For each of 6 crystals of space group Imma that contain sulfur, the table shows the volume per atom, formation energy and density. These figures were computed with PBEsol, using VASP 6.6.1.

```
crystal   volume per atom (Å³)  formation energy (eV/atom)  density (g/cm³)
NaSnS2                   21.40                       -0.74              4.0
Sn4Se3S                  25.60                       -0.49              6.0
ZrCrAgS4                 19.64                       -0.95              4.6
PdMoS4                   19.07                       -0.35              4.8
SnSeS                    24.78                       -0.38              5.1
WMoS3O                   16.06                       -0.73              6.8
```

The volume per atom ranges from 16.06 Å³ for WMoS3O to 25.60 Å³ for Sn4Se3S. The density and the volume per atom show no clear relation in this table. The relation is simple: density is the mean atomic mass divided by the volume per atom. One u per Å³ corresponds to 1.6605 g/cm³. The mean volume per atom is 23.93 Å³ for the 3 crystals that contain tin and 18.26 Å³ for all others.